The table below lists the density of states near the Fermi level, defect formation energy and outward shift of the neighbours of 8 point defects in crystals that contain ruthenium, which we calculate with PBEsol in the unnamed plane-wave code.

```json
[
  {"crystal": "Co3Ru2Si5", "crystal structure": "P4/mmm", "defect": "Co-on-Si antisite (site 3 of 3), cell of 40 atoms", "DOS within 0.4 eV of the Fermi level (states/eV per atom)": 0.58, "defect formation energy (eV)": 0.9, "mean outward shift of neighbours (Å)": 0.027},
  {"crystal": "SrRuO3", "crystal structure": "Cmcm", "defect": "O vacancy (5-fold site), cell of 29 atoms", "DOS within 0.4 eV of the Fermi level (states/eV per atom)": 0.62, "defect formation energy (eV)": 3.6, "mean outward shift of neighbours (Å)": -0.038},
  {"crystal": "NiRuSi", "crystal structure": "Pm", "defect": "Ni vacancy (site 3 of 4), cell of 23 atoms", "DOS within 0.4 eV of the Fermi level (states/eV per atom)": 0.70, "defect formation energy (eV)": 1.5, "mean outward shift of neighbours (Å)": 0.001},
  {"crystal": "RuMo2N3", "crystal structure": "Cmc2_1", "defect": "Mo vacancy (site 2 of 2), cell of 35 atoms", "DOS within 0.4 eV of the Fermi level (states/eV per atom)": 0.54, "defect formation energy (eV)": 1.0, "mean outward shift of neighbours (Å)": -0.018},
  {"crystal": "RuMo", "crystal structure": "WC type", "defect": "Ru vacancy, +1.2% biaxial strain in the (0001) plane, cell of 35 atoms", "DOS within 0.4 eV of the Fermi level (states/eV per atom)": 0.99, "defect formation energy (eV)": 3.2, "mean outward shift of neighbours (Å)": -0.005},
  {"crystal": "Ru", "crystal structure": "hcp", "defect": "Ru vacancy, cell of 35 atoms", "DOS within 0.4 eV of the Fermi level (states/eV per atom)": 0.83, "defect formation energy (eV)": 3.1, "mean outward shift of neighbours (Å)": -0.003},
  {"crystal": "Sc3AuRu2", "crystal structure": "P4/mmm", "defect": "Au-on-Ru antisite, cell of 24 atoms", "DOS within 0.4 eV of the Fermi level (states/eV per atom)": 0.46, "defect formation energy (eV)": -0.4, "mean outward shift of neighbours (Å)": 0.058},
  {"crystal": "AlRu", "crystal structure": "CsCl type", "defect": "Al vacancy, cell of 31 atoms", "DOS within 0.4 eV of the Fermi level (states/eV per atom)": 0.83, "defect formation energy (eV)": 3.3, "mean outward shift of neighbours (Å)": -0.068}
]
```

As a rule, where the defect formation energy is higher, the outward shift of the neighbours is smaller. Compare the Ru vacancy in Ru with the Mo vacancy in RuMo2N3: the Ru vacancy in Ru has the higher defect formation energy, 3.1 eV against 1.0 eV, while its outward shift of the neighbours of −0.003 Å is larger than the −0.018 Å of the Mo vacancy in RuMo2N3. The outward shift of the neighbours ranges from −0.068 Å for the Al vacancy in AlRu to 0.058 Å for the Au-on-Ru antisite in Sc3AuRu2.